# Table of shear modulus and bulk modulus for crystals that contain chlorine

Listed here are the shear modulus and bulk modulus of 11 crystals that contain chlorine, each value calculated with PET-MAD-S 1.6+D3(BJ) in UPET.

```
crystal             shear modulus (GPa)  bulk modulus (GPa)
Al2Se2BrCl (Pmm2)                 26.12               32.09
LaTeCl (P6_3mc)                   18.32               45.59
NaAgCl2 (P4/mmm)                  13.49               41.40
Cd2BrCl3 (P3m1)                   11.27               23.03
ZnCd3Br2Cl6 (P3m1)                11.03               23.63
Ca2BrCl3 (P3m1)                   10.20               18.09
HfTiCl8 (P2)                       8.18               13.28
ZrTiCl8 (P2)                       7.87               13.42
HfTiBrCl7 (P1)                     7.13               12.23
Zr2Br7Cl (P1)                      6.78               12.35
HgH4C3NCl2 (P-1)                   4.70               12.82
```

The bulk modulus of LaTeCl, 45.59 GPa, is the highest in the table, and that of HfTiBrCl7, 12.23 GPa, is the lowest. Where the bulk modulus is higher, the shear modulus tends to be higher too. The tendency does not hold for HgH4C3NCl2 and HfTiBrCl7. The bulk modulus of HgH4C3NCl2 is higher (12.82 GPa against 12.23 GPa), but its shear modulus (4.70 GPa) is lower than that of HfTiBrCl7 (7.13 GPa). Separating out the 3 crystals that contain titanium gives a mean bulk modulus of 12.98 GPa for them and 26.12 GPa for the rest.